### Crystals that contain sulfur, calculated effective hole mass, mean nearest-neighbour distance and effective electron mass

Below are effective hole mass, mean nearest-neighbour distance and effective electron mass for 10 crystals that contain sulfur. These are calculated values, obtained with r2SCAN+D3(BJ) in VASP. The atomic mass column is taken from the formula. It was not calculated.

```
crystal               hole mass (mₑ)  mean nearest-neighbour distance (Å)  mean atomic mass (u)  electron mass (mₑ)
HfSeS (P2_1/m)                   0.3                               2.5716                 96.51                0.75
ZrHf2SeS5 (P3m1)                 0.3                               2.5579                 76.39                0.71
GeSeS (P2_1/c)                   0.5                               2.2729                 61.22                0.64
Ga3InS4 (P3m1)                   0.5                               2.3778                 56.53                0.56
W3MoTe4S4 (Pm)                   1.1                               2.5452                107.18                0.54
Hf2Sn2SeS7 (P3m1)                0.5                               2.5644                 74.82                0.54
Bi4Sb2Te3Se4S2 (P-1)             0.5                               2.8029                122.82                0.15
Bi3SbTe4S2 (Cm)                  0.2                               2.9349                132.32                0.14
In4TeSeS2 (P3m1)                 0.4                               2.6371                 91.25                0.13
In8Se7S (R3m)                    0.2                               2.6160                 93.96                0.12
```

Crystals with a larger mean nearest-neighbour distance mostly have a higher mean atomic mass as well. In4TeSeS2 and W3MoTe4S4 go against this tendency. In4TeSeS2 has the larger mean nearest-neighbour distance of the two (2.6371 Å against 2.5452 Å). Yet its mean atomic mass is lower: 91.25 u against 107.18 u.